Exercise: density of states near the Fermi level, lattice parameter a and density for crystals of space group Pmm2 that contain carbon

Below are 12 crystals of space group Pmm2 that contain carbon. For each one the density of states near the Fermi level, lattice parameter a and density were calculated with PBEsol, using SIESTA. These calculations do not show whether all of these crystals can be made. Some exist only on paper.

| crystal | DOS within 0.2 eV of the Fermi level (states/eV per atom) | a (Å) | density (g/cm³) |
|---|---|---|---|
| VGeSnC | 0.63 | 3.30 | 5.7 |
| TaGeSnC | 0.51 | 3.26 | 8.2 |
| GeSnPbC | 0.33 | 3.61 | 7.2 |
| TaSiSnC | 0.54 | 2.98 | 8.5 |
| TaNbC2 | 0.80 | 2.86 | 10.9 |
| GeSn2C | 0.30 | 3.34 | 6.2 |
| TaW2MoC4 | 0.36 | 2.92 | 13.7 |
| VW2MoC4 | 0.41 | 2.88 | 11.7 |
| SnGeSiC | 0.30 | 3.16 | 5.3 |
| TaNbCN | 0.38 | 3.13 | 11.5 |
| RuW2MoC4 | 0.38 | 2.89 | 12.6 |
| Si2GeC | 0.16 | 3.41 | 3.7 |

As a rule, the lattice parameter a is smaller in the crystals whose density is higher. The rule is not strict. GeSnPbC has a higher density than SnGeSiC (7.2 g/cm³ against 5.3 g/cm³). Yet its lattice parameter a is larger: 3.61 Å against 3.16 Å.

Another exception is TaW2MoC4 compared with TaNbC2. Its density is higher: 13.7 g/cm³, while TaNbC2 has 10.9 g/cm³. Still, its lattice parameter a of 2.92 Å is larger than the 2.86 Å of TaNbC2. Of all the crystals, GeSnPbC has the largest lattice parameter a. It is 3.61 Å. At the other end stands TaNbC2, with 2.86 Å.